This update covers 16 films that contain selenium, with the ionisation energy, electron affinity and minimum direct gap of each calculated with LDA in SIESTA. All geometries come from an earlier relaxation with PBEsol.

| crystal | crystal structure | film | ionisation energy (eV) | electron affinity (eV) | minimum direct gap (eV) |
|---|---|---|---|---|---|
| Zn3SeS2(11-20) | R3m | 5.8 Å | 6.1 | 3.29 | 2.84 |
| MgSe(10-10) | wurtzite | 7.3 Å | 6.5 | 3.77 | 2.78 |
| Zn3BeSeS3(11-20) | R3m | 9.4 Å | 6.0 | 3.49 | 2.70 |
| Rb2CaHfSe4(010) | C2/m | 4.0 Å | 5.1 | 2.67 | 2.45 |
| Si7Se2O12(0001) | – | 13 Å, Se at the surface | 6.6 | 4.25 | 2.32 |
| Zn4TeSe2S(11-20) | P3m1 | 8.0 Å | 5.8 | 3.66 | 2.16 |
| MgCdSe2(11-20) | P3m1 | 8.5 Å | 6.3 | 4.19 | 2.10 |
| Hg3Te2Se(11-20) | P3m1 | 4.5 Å | 5.3 | 3.68 | 1.64 |
| Ga2Se3(010) | Cc | 5.8 Å | 5.6 | 4.28 | 1.57 |
| BaTiAg2Se4(001) | I222 | 4.2 Å | 5.7 | 4.19 | 1.52 |
| Cd3Hg2Se5(100) | I-4m2 | 8.7 Å | 5.8 | 4.73 | 1.09 |
| GeSe(11-20) | R3m | 3.9 Å | 5.1 | 4.22 | 0.95 |
| CdPb2SeS2(10-10) | P-3m1 | 3.6 Å | 4.6 | 4.25 | 0.77 |
| GeSnTeSe(11-20) | R3m | 6.3 Å | 4.7 | 4.31 | 0.61 |
| NaLiSb2Se4(010) | Cm | 11.5 Å | 5.0 | 4.53 | 0.44 |
| TlCuSe2(110) | I-42d | 6.2 Å | 5.2 | 4.86 | 0.32 |

None of the other crystals reaches the minimum direct gap of Zn3SeS2(11-20), which is 2.84 eV, and none goes below that of TlCuSe2(110), which is 0.32 eV. As a rough rule here, the larger the minimum direct gap, the smaller the electron affinity. Compare Si7Se2O12(0001) with Hg3Te2Se(11-20). The minimum direct gap is larger for Si7Se2O12(0001) (2.32 eV against 1.64 eV), but the electron affinity of Si7Se2O12(0001) is larger (4.25 eV against 3.68 eV). The same happens with Ga2Se3(010) and GeSe(11-20). At 1.57 eV, Ga2Se3(010) has the larger minimum direct gap (0.95 eV for GeSe(11-20)), and still its electron affinity of 4.28 eV is larger than the 4.22 eV found for GeSe(11-20).